This table holds calculated values of the elastic constant C11, volume per atom and shear modulus for 19 crystals of space group R3m that contain arsenic, obtained with MACE-MPA-0+D3(BJ) in MACE 0.3.16.

\begin{tabular}{lrrr}
\hline
crystal & C11 (GPa) & volume per atom (Å³) & shear modulus (GPa) \\
\hline
Al2AsP & 156.2 & 21.353 & 38.14 \\
Ga2AsP & 142.6 & 21.505 & 40.63 \\
Al2Ga3As4P & 141.2 & 22.302 & 37.49 \\
Al5SbAs4 & 133.0 & 23.750 & 32.49 \\
BeSnAs2 & 121.4 & 22.124 & 30.63 \\
Al5Sb2As3 & 118.0 & 24.871 & 29.42 \\
Al2SbAs & 112.5 & 25.492 & 28.32 \\
Ga2In3As3P2 & 105.4 & 25.298 & 25.38 \\
In5As3P2 & 102.1 & 27.560 & 23.12 \\
AlGaIn3As5 & 100.4 & 26.247 & 23.00 \\
In5SbAs2P2 & 92.4 & 28.627 & 20.13 \\
Ga4In3Sb4As3 & 87.8 & 28.681 & 21.96 \\
Ga2In2Sb3As & 86.7 & 30.220 & 21.40 \\
In5SbAs4 & 84.5 & 29.910 & 18.20 \\
In3TlCdAs4Se & 81.9 & 29.078 & 16.11 \\
In2Tl2CdAs4Se & 76.8 & 29.451 & 13.77 \\
SbAsTe2Se & 73.5 & 27.826 & 15.75 \\
Sb3AsTe4Se2 & 72.9 & 28.336 & 19.11 \\
AgBiAsI & 58.9 & 27.766 & 8.49 \\
\hline
\end{tabular}

Crystals with a higher shear modulus tend to have a smaller volume per atom, though the relation is not strict. Compared with AgBiAsI, Ga2In2Sb3As has a higher shear modulus, 21.40 GPa against 8.49 GPa, but a volume per atom that is larger, 30.220 Å³ against 27.766 Å³.